## Exercise on crystals of space group P-4m2 that contain tellurium: lattice parameter a and maximum zone-centre phonon frequency without LO shift

The table below lists the lattice parameter a and maximum zone-centre phonon frequency without LO shift of 9 crystals of space group P-4m2 that contain tellurium, all calculated with rev-vdW-DF2 in CP2K 2026.2.

| crystal | a (Å) | max. phonon at Γ, no LO shift (cm⁻¹) |
|---|---|---|
| Pb2TeSe | 5.0822 | 115.93 |
| AgInTe2 | 4.5999 | 166.32 |
| Hg2TeSe | 4.5828 | 142.41 |
| Cd2TeSe | 4.5354 | 163.39 |
| LiInTe2 | 4.5303 | 338.76 |
| ZnCdTe2 | 4.5091 | 147.18 |
| InCuTe2 | 4.4697 | 170.74 |
| Zn2TeSe | 4.2274 | 196.08 |
| Zn2TeS | 4.1194 | 258.09 |

No crystal in the table exceeds Pb2TeSe in lattice parameter a (5.0822 Å), and none falls below Zn2TeS (4.1194 Å). In most cases, the crystal with the higher maximum zone-centre phonon frequency without LO shift has the smaller lattice parameter a. The tendency does not hold for AgInTe2 and ZnCdTe2. The maximum zone-centre phonon frequency without LO shift of AgInTe2 is higher, 166.32 cm⁻¹ against 147.18 cm⁻¹, but its lattice parameter a, 4.5999 Å, is larger than that of ZnCdTe2, 4.5091 Å.